We start from 14 crystals of two elements. For each of them the table gives the mean nearest-neighbour distance, Fermi velocity, density and Debye temperature, calculated at the PBEsol level with Quantum ESPRESSO 7.5.

| crystal | structure | mean nearest-neighbour distance (Å) | mean Fermi velocity (×10⁵ m/s) | density (g/cm³) | elastic Debye temperature (K) |
|---|---|---|---|---|---|
| GaP | rock salt | 2.54 | 8.34 | 5.09 | 332.03 |
| MnCo | P4/mmm | 2.41 | 3.51 | 9.36 | 674.85 |
| HfB | rock salt | 2.40 | 6.87 | 11.40 | 393.35 |
| NbP | NiAs type | 2.51 | 3.68 | 6.54 | 552.65 |
| HfAs | rock salt | 2.68 | 8.43 | 10.93 | 302.69 |
| LaSe | rock salt | 3.01 | 7.02 | 6.63 | 251.15 |
| YBi | rock salt | 3.12 | 7.40 | 8.15 | 216.13 |
| MnSi | CsCl type | 2.40 | 4.06 | 6.51 | 651.18 |
| TiAs | rock salt | 2.56 | 4.51 | 6.06 | 433.53 |
| NbMo | Cmme | 2.71 | 6.56 | 9.62 | 397.89 |
| CuRu2 | CdI2 type | 2.59 | 4.04 | 11.35 | 460.46 |
| TaRe2 | CdI2 type | 2.70 | 6.25 | 19.79 | 357.47 |
| GePb2 | fluorite | 3.07 | 7.89 | 9.10 | 92.17 |
| CuW | P4/nmm | 2.57 | 3.98 | 14.91 | 310.14 |

In most cases, the crystal with the higher Fermi velocity has the lower Debye temperature. The tendency does not hold for NbMo and CuW. The Fermi velocity of NbMo is higher, 6.56 ×10⁵ m/s against 3.98 ×10⁵ m/s, but its Debye temperature, 397.89 K, is higher than that of CuW, 310.14 K. The Debye temperature ranges from 92.17 K for GePb2 to 674.85 K for MnCo.